For 13 films that contain selenium, I calculated the surface energy and mean nearest-neighbour distance with PBEsol in GPAW 26.7.0, and the results are in the table below.

| crystal | crystal structure | film | surface energy (J/m²) | mean nearest-neighbour distance (Å) |
|---|---|---|---|---|
| Te11Se(001) | C2 | 11.8 Å | 0.41 | 2.94 |
| TlBiTeSe(11-20) | R3m | 8.7 Å | 0.35 | 2.85 |
| AlInTl2Se4(100) | I-42m | 4.0 Å | 0.23 | 2.66 |
| ZnHg2Te2Se(100) | Imm2 | 6.6 Å | 0.24 | 2.61 |
| Li2Se(111) | antifluorite | 6.9 Å | 0.33 | 2.55 |
| NaCuSe(100) | P4/nmm | 8.1 Å | 0.44 | 2.53 |
| Hg2SeS(11-20) | P3m1 | 8.5 Å | 0.18 | 2.52 |
| Cd2SeS(100) | Pmn2_1 | 8.4 Å | 0.37 | 2.50 |
| GaAuTeSe(11-20) | R3m | 8.6 Å | 0.14 | 2.48 |
| BaSeS3(001) | P2_1/m | 20.4 Å | 0.18 | 2.41 |
| Fe2TeSe(100) | Pmmn | 3.9 Å | 0.35 | 2.39 |
| ZnCd3Se2S2(010) | Cm | 4.1 Å | 0.31 | 2.38 |
| Cu2GeSe4(101) | I-42m | 9.5 Å | 0.36 | 2.31 |

As far as this table goes, knowing the mean nearest-neighbour distance tells you little about the surface energy. Te11Se(001) has the largest mean nearest-neighbour distance in the table, at 2.94 Å, and Cu2GeSe4(101) the smallest, at 2.31 Å.